Using GPAW at the LDA level, the densities of states near the Fermi level were obtained for 13 crystals that contain tin. They are listed below. The crystal structures had previously been relaxed with rev-vdW-DF2. The mean atomic mass column is obtained from the formula, not from the calculations. These results say nothing about whether every crystal listed can actually be made. Some of them exist only on paper.

| crystal | structure | DOS within 0.2 eV of the Fermi level (states/eV per atom) | mean atomic mass (u) |
|---|---|---|---|
| CoSnH3 | Cmcm | 0.44 | 36 |
| Si3SnC2 | P3m1 | 0.27 | 38 |
| NbSi3SnC3 | P3m1 | 0.46 | 41 |
| ZnCu2SnO4 | P4mm | 0.31 | 47 |
| Si3SnPbC3 | P3m1 | 0.24 | 56 |
| MoSnS4 | P2/m | 0.40 | 57 |
| Si3Sn2Pb2C3 | P3m1 | 0.33 | 77 |
| HgSnS2 | P4mm | 0.20 | 96 |
| TaGeSnC | P3m1 | 0.51 | 96 |
| ReSnTe2S2 | P-6m2 | 0.55 | 104 |
| SnTeSe | P-6m2 | 0.61 | 108 |
| CdSnTeSe | R3m | 0.18 | 109 |
| Sn2AsI | Pmc2_1 | 0.22 | 110 |

The density of states near the Fermi level ranges from 0.18 states/eV per atom for CdSnTeSe to 0.61 states/eV per atom for SnTeSe. The mean atomic mass does not follow the density of states near the Fermi level in any evident way in these data.